The table below lists the maximum atomic spin moments of 6 crystals of the Cu3Au type, calculated at the LDA level with CP2K 2026.2. All structures were first relaxed at the PBE level. Unlike the other columns, the mean atomic mass is fixed by the formula and not calculated.

\begin{tabular}{lrr}
\hline
crystal & mean atomic mass (u) & max. spin moment of an atom (μB) \\
\hline
MnNi3 & 58 & 3.429 \\
MnZn3 & 63 & 3.151 \\
FeNi3 & 58 & 3.041 \\
FeCo3 & 58 & 2.715 \\
Fe3Ni & 57 & 2.677 \\
Fe3Ge & 60 & 2.335 \\
\hline
\end{tabular}

In this table there is no clear relationship between maximum atomic spin moment and mean atomic mass. Of the crystals listed, MnNi3 has the largest maximum atomic spin moment (3.429 μB) and Fe3Ge the smallest (2.335 μB).